Calculated maximum zone-centre phonon frequency without LO shift and degree of spin polarisation near the Fermi level of crystals that contain cobalt

The table lists the maximum zone-centre phonon frequency without LO shift and degree of spin polarisation near the Fermi level of 6 crystals that contain cobalt, calculated with PBEsol in GPAW 26.7.0. Mean atomic mass is taken from the formula, not from the calculations.

| crystal | structure | max. phonon at Γ, no LO shift (cm⁻¹) | mean atomic mass (u) | degree of spin polarisation (%) |
|---|---|---|---|---|
| CoW | CsCl type | 135.08 | 121 | 39 |
| FeCo2Pt | Pmmm | 263.97 | 92 | 50 |
| Co2Pd | CdI2 type | 300.13 | 75 | 59 |
| SrCo2 | cubic Laves | 184.56 | 68 | 70 |
| CoCu | R-3m | 286.72 | 61 | 64 |
| VAlCo2 | Heusler | 362.93 | 49 | 83 |

VAlCo2 has the highest degree of spin polarisation near the Fermi level in the table (83 %), and CoW has the lowest degree of spin polarisation near the Fermi level (39 %). A higher mean atomic mass mostly goes with a lower degree of spin polarisation near the Fermi level in this table. SrCo2 has a higher mean atomic mass than CoCu (68 u against 61 u). Its degree of spin polarisation near the Fermi level is nevertheless higher: 70 % against 64 %.